Below are 7 crystals of space group I-4m2 that contain arsenic with their estimated Vickers hardness, elastic constant C11, mean nearest-neighbour distance and elastic constant C12. The values come from PET-OMAD-S calculations run in UPET.

| crystal | estimated Vickers hardness (GPa) | C11 (GPa) | mean nearest-neighbour distance (Å) | C12 (GPa) |
|---|---|---|---|---|
| Ga3AsP2 | 6.44 | 138.04 | 2.3759 | 27.5 |
| Al3AsP2 | 6.06 | 140.03 | 2.3889 | 34.5 |
| Al2InAsP2 | 5.20 | 127.08 | 2.4220 | 32.2 |
| Al2InAs3 | 4.58 | 111.23 | 2.4926 | 28.2 |
| AlGa2SbAs2 | 5.00 | 107.96 | 2.5002 | 24.0 |
| GaIn2As3 | 4.19 | 99.01 | 2.5553 | 25.3 |
| In3AsP2 | 4.40 | 107.57 | 2.5655 | 28.4 |

Among these crystals, In3AsP2 has the largest mean nearest-neighbour distance (2.5655 Å) and Ga3AsP2 the smallest mean nearest-neighbour distance (2.3759 Å). Crystals with a higher elastic constant C11 tend to have a smaller mean nearest-neighbour distance. Al3AsP2 and Ga3AsP2 go against this. Although Al3AsP2 has the higher elastic constant C11 of the two (140.03 GPa and 138.04 GPa), its mean nearest-neighbour distance of 2.3889 Å is larger than the 2.3759 Å of Ga3AsP2. Down the group, the mean nearest-neighbour distance does not move in one direction: Al3AsP2 2.3889 Å, Ga3AsP2 2.3759 Å, In3AsP2 2.5655 Å.